### Point defects in crystals that contain boron: maximum atomic spin moment and gap between filled and empty levels

For 8 point defects in crystals that contain boron, the maximum atomic spin moment and gap between filled and empty levels given below were calculated with r2SCAN, using GPAW. The crystal structures were relaxed beforehand with PBEsol, a different method from the one used for these values.

| crystal | crystal structure | defect | max. spin moment of an atom (μB) | gap between filled and empty levels (eV) |
|---|---|---|---|---|
| B6As | R-3m | Se-doped, cell of 28 atoms | 0.271 | 0.019 |
| AlB2N3 | P3m1 | 25% Si | 0.164 | 0.000 |
| AgBC4N4 | P-43m | As-doped, cell of 40 atoms | 0.158 | 0.706 |
| GaBAsP | R3m | P vacancy, −1.2% biaxial strain in the (0001) plane, cell of 27 atoms | 0.127 | 0.247 |
| Ga3InB2P6 | P3m1 | P vacancy (site 1 of 6), cell of 35 atoms | 0.117 | 0.000 |
| LiBO2 | I-42d | 25% Zn | 0.111 | 0.000 |
| LaBN2 | P-1 | B interstitial, cell of 25 atoms | 0.083 | 0.417 |
| AlBP2 | P-4m2 | B interstitial, cell of 33 atoms | 0.055 | 0.199 |

The maximum atomic spin moment ranges from 0.055 μB for the B interstitial in AlBP2 to 0.271 μB for Se-doped B6As. Among the crystals listed, the gap between filled and empty levels gives no clear indication of the maximum atomic spin moment.